Calculations with PBEsol in Quantum ESPRESSO supplied the band gaps of the 15 crystals that contain magnesium shown in the table. The calculations start from structures that had already been relaxed with PBE. The column for mean atomic mass reflects only the formula of each crystal, not any calculated property.

<table>
<tr><th>crystal</th><th>structure</th><th>band gap (eV)</th><th>mean atomic mass (u)</th></tr>
<tr><td>MgSc4ZnN4F4</td><td>F-43m</td><td>1.795</td><td>28.68</td></tr>
<tr><td>MgZn5Cd2Se8</td><td>P3m1</td><td>0.748</td><td>75.49</td></tr>
<tr><td>MgGeO3</td><td>C2/m</td><td>2.282</td><td>28.99</td></tr>
<tr><td>MgSn2PbO6</td><td>R3</td><td>1.744</td><td>56.49</td></tr>
<tr><td>MgZn5O6</td><td>P-4m2</td><td>0.872</td><td>37.27</td></tr>
<tr><td>Mg4ZrN4</td><td>P-43m</td><td>2.387</td><td>27.16</td></tr>
<tr><td>MgZn5Cd2Te8</td><td>P3m1</td><td>0.785</td><td>99.80</td></tr>
<tr><td>MgZnSe2</td><td>P3m1</td><td>1.435</td><td>61.91</td></tr>
<tr><td>MgHfAl2O6</td><td>Imm2</td><td>3.921</td><td>35.28</td></tr>
<tr><td>MgMoPb2O6</td><td>I4/m</td><td>1.491</td><td>63.06</td></tr>
<tr><td>BaMg2Al2</td><td>Cm</td><td>0.000</td><td>47.98</td></tr>
<tr><td>MgMoH2O5</td><td>P-1</td><td>3.998</td><td>22.47</td></tr>
<tr><td>CaMgF4</td><td>Cmc2_1</td><td>6.513</td><td>23.40</td></tr>
<tr><td>Mg2ZrHfO6</td><td>P4/mmm</td><td>0.705</td><td>41.43</td></tr>
<tr><td>MgZn2O3</td><td>P6_3mc</td><td>1.254</td><td>33.84</td></tr>
</table>

In most pairs of crystals, the one whose mean atomic mass is higher has the smaller band gap. One departure from the trend concerns MgMoPb2O6 and Mg2ZrHfO6. The mean atomic mass is 63.06 u for MgMoPb2O6 and 41.43 u for Mg2ZrHfO6, while the band gap is 1.491 eV and 0.705 eV respectively, so the band gap of MgMoPb2O6 is larger. The band gap is largest for CaMgF4, with 6.513 eV, and smallest for BaMg2Al2, with 0.000 eV.